Electron affinity, ionisation energy and minimum direct gap of films with (010) faces

In this experiment 12 films with (010) faces were calculated with r2SCAN in GPAW, and their electron affinity, ionisation energy and minimum direct gap are set out below. Before these calculations, all structures were relaxed with PBEsol.

```
crystal           crystal structure                              film  electron affinity (eV)  ionisation energy (eV)  minimum direct gap (eV)
Ga3AsP2(010)                     Cm                            17.5 Å                    4.14                     5.4                     1.69
Si3GeH(010)                       –  13 Å, H-capped, H at the surface                    3.78                     4.6                     0.90
Ga3AlN4(010)                     Cm                             4.7 Å                    3.84                     5.8                     1.92
Al2GaP3(010)                   Imm2                            17.4 Å                    4.36                     5.8                     1.96
AlGa2As3(010)                  Imm2                            12.1 Å                    4.19                     5.4                     1.76
Al5InAs6(010)                    Cm                             6.1 Å                    5.02                     5.6                     0.64
Ru2Te3S(010)                      –            13 Å, S at the surface                    4.76                     4.9                     0.68
Zn2Cd2TeSe3(010)                 Cm                             6.3 Å                    3.58                     5.8                     2.26
Al2Ga3AsP4(010)                  Cm                             7.8 Å                    4.20                     5.7                     1.82
Si3Sn(010)                     Fmm2                  19.2 Å, H-capped                    3.80                     4.4                     0.70
Cu2BrCl(010)                 Pmc2_1                            19.9 Å                    3.99                     5.2                     1.17
Si3Ge(010)                     Imm2                  19.2 Å, H-capped                    3.79                     4.5                     0.75
```

Of the crystals in the table, Zn2Cd2TeSe3(010) has the largest minimum direct gap, at 2.26 eV, and Al5InAs6(010) the smallest, at 0.64 eV. Sorting the table by minimum direct gap shows the ionisation energy increasing for the most part. A departure from this is found for Si3GeH(010) and Al5InAs6(010). Although the minimum direct gap of Si3GeH(010) is larger (0.90 eV versus 0.64 eV), its ionisation energy is lower (4.6 eV versus 5.6 eV). A mean minimum direct gap of 1.83 eV is found for the 5 crystals that contain gallium, and of 1.01 eV for the rest.